The table covers 11 crystals of three elements. Their effective electron mass, mean nearest-neighbour distance and density were not measured but calculated, using r2SCAN+rVV10 as implemented in VASP.

```
crystal                    electron mass (mₑ)  mean nearest-neighbour distance (Å)  density (g/cm³)
Mg2PBr (R3m)                              0.2                                 2.48            2.469
WMoTe4 (P-6m2)                            0.5                                 2.72            8.485
B2PN (Pm)                                 0.8                                 1.55            2.211
ZrIN (R-3m)                               0.8                                 2.46            6.087
MoH3F3 (R3m)                              2.8                                 1.79            4.513
CdSnS2 (R3m)                              0.4                                 2.54            4.526
RbCdF3 (cubic perovskite)                 0.4                                 2.39            4.944
Al3Sb2As (P3m1)                           0.1                                 2.56            4.085
ZnSnS2 (P-6m2)                            0.8                                 2.42            3.800
PtSnSe4 (C2/m)                            0.3                                 2.55            7.172
SrSn3O4 (Cm)                              1.2                                 2.15            6.045
```

- The effective electron mass ranged from 0.1 mₑ for Al3Sb2As to 2.8 mₑ for MoH3F3.
- A larger effective electron mass tended to go with a smaller mean nearest-neighbour distance in this table.
- An example that did not follow was WMoTe4 against Mg2PBr. The effective electron mass was 0.5 mₑ for WMoTe4 and 0.2 mₑ for Mg2PBr, yet the mean nearest-neighbour distance of WMoTe4 (2.72 Å) was larger than that of Mg2PBr (2.48 Å).